# A table of density, effective electron mass and effective hole mass for crystals of space group Cm

All of the numbers in the following table come from calculations with PBE, run in GPAW 26.7.0. They give the density, effective electron mass and effective hole mass of 12 crystals of space group Cm.

```
crystal      density (g/cm³)  electron mass (mₑ)  hole mass (mₑ)
Cs5AgSeS2              3.809               0.347             2.6
Cs5AgSe2S              3.861               0.329             2.3
Rb2Na2Se3S3            3.106               0.344             1.8
ZrSiN2O                3.714               1.278             1.4
Cd5Pb3Te8              6.293               0.231             0.8
ScAlInN3               4.691               0.253             0.6
Mg2Cd3Te4Se            4.800               0.113             0.5
YAl3P3N                2.892               0.489             0.5
AlGa4InN6              5.595               0.144             0.4
Al4As3F3               3.459               0.194             0.3
Si7Ge3                 3.212               0.257             0.2
ZnCdHg2S4              5.903               0.055             0.1
```

- The effective electron mass and the density generally move in opposite directions here: where the effective electron mass is larger, the density is usually lower.
- We should not expect the rule to hold for every pair. For Cs5AgSeS2 and Si7Ge3, the effective electron mass values are 0.347 mₑ and 0.257 mₑ, so Cs5AgSeS2 has the larger one, but the density values are 3.809 g/cm³ and 3.212 g/cm³, and the density of Cs5AgSeS2 is higher.
- A second exception comes from Cs5AgSe2S and Al4As3F3. Of the two, Cs5AgSe2S has the larger effective electron mass, 0.329 mₑ against 0.194 mₑ, yet its density of 3.861 g/cm³ is higher than the 3.459 g/cm³ of Al4As3F3.